Single layers that contain chlorine: band gap, electron affinity and ionisation energy

Here we have calculated the band gap, electron affinity and ionisation energy for 12 single layers that contain chlorine, using r2SCAN+rVV10 as the method and VASP 6.6.1 as the program, and collected the results in a table. Before these calculations, the crystal structures had already been relaxed with a different method, PBE+D3(BJ).

```json
[
  {"crystal": "VClO", "band gap (eV)": 0.2, "electron affinity (eV)": 5.4, "ionisation energy (eV)": 5.59},
  {"crystal": "HfNCl", "band gap (eV)": 2.6, "electron affinity (eV)": 3.8, "ionisation energy (eV)": 6.42},
  {"crystal": "VCl3", "band gap (eV)": 0.6, "electron affinity (eV)": 6.0, "ionisation energy (eV)": 6.56},
  {"crystal": "ZrHfN2Cl2", "band gap (eV)": 2.4, "electron affinity (eV)": 4.6, "ionisation energy (eV)": 6.93},
  {"crystal": "LiBiCl4", "band gap (eV)": 3.3, "electron affinity (eV)": 4.5, "ionisation energy (eV)": 7.76},
  {"crystal": "InClO", "band gap (eV)": 3.2, "electron affinity (eV)": 4.8, "ionisation energy (eV)": 8.02},
  {"crystal": "ZnCl2", "band gap (eV)": 5.3, "electron affinity (eV)": 2.9, "ionisation energy (eV)": 8.19},
  {"crystal": "Mg2BrCl3", "band gap (eV)": 6.5, "electron affinity (eV)": 1.8, "ionisation energy (eV)": 8.24},
  {"crystal": "AlCl3", "band gap (eV)": 6.3, "electron affinity (eV)": 2.0, "ionisation energy (eV)": 8.28},
  {"crystal": "MgCdCl4", "band gap (eV)": 4.9, "electron affinity (eV)": 3.4, "ionisation energy (eV)": 8.29},
  {"crystal": "CdCl2", "band gap (eV)": 4.6, "electron affinity (eV)": 3.8, "ionisation energy (eV)": 8.37},
  {"crystal": "MgCl2", "band gap (eV)": 7.0, "electron affinity (eV)": 1.6, "ionisation energy (eV)": 8.62}
]
```

As a rule of thumb for this table, a larger band gap mostly comes with a higher ionisation energy, even if not every pair of crystals follows it. The comparison of Mg2BrCl3 with CdCl2 goes against the trend. Although Mg2BrCl3 has the larger band gap of the two, 6.5 eV rather than 4.6 eV, its ionisation energy is lower: 8.24 eV against 8.37 eV. If we sort the table by ionisation energy, MgCl2 comes out on top with 8.62 eV, and VClO sits at the bottom with 5.59 eV.